Below are the lattice parameter a, band gap and density of 7 crystals of space group P3 that contain oxygen. We calculated them with r2SCAN, using VASP 6.6.1. The mean atomic mass is not a calculated result. It follows directly from the formula.

| crystal | a (Å) | band gap (eV) | mean atomic mass (u) | density (g/cm³) |
|---|---|---|---|---|
| Si3CO8 | 4.699 | 6.33 | 18.7 | 2.4 |
| ZrSi3O8 | 5.280 | 5.68 | 25.3 | 2.3 |
| Si3GeO8 | 5.065 | 5.45 | 23.7 | 2.4 |
| HfSi2CO8 | 4.816 | 5.39 | 31.2 | 3.5 |
| HfTiSi2O8 | 5.622 | 4.70 | 34.2 | 2.7 |
| RbKAl2Ge2O8 | 5.299 | 4.47 | 32.3 | 3.4 |
| Si3SnO8 | 5.187 | 4.17 | 27.6 | 2.6 |

The lattice parameter a ranges from 4.699 Å for Si3CO8 to 5.622 Å for HfTiSi2O8. Compare the lattice parameter a with the mean atomic mass. In most cases the crystal whose lattice parameter a is larger also has the higher mean atomic mass.

ZrSi3O8 and HfSi2CO8 break the pattern. With 5.280 Å against 4.816 Å, ZrSi3O8 has the larger lattice parameter a. Its mean atomic mass of 25.3 u is lower than the 31.2 u of HfSi2CO8. A near match in lattice parameter a (5.280 Å for ZrSi3O8, 5.299 Å for RbKAl2Ge2O8) does not mean a near match in mean atomic mass. Here it is 25.3 u against 32.3 u.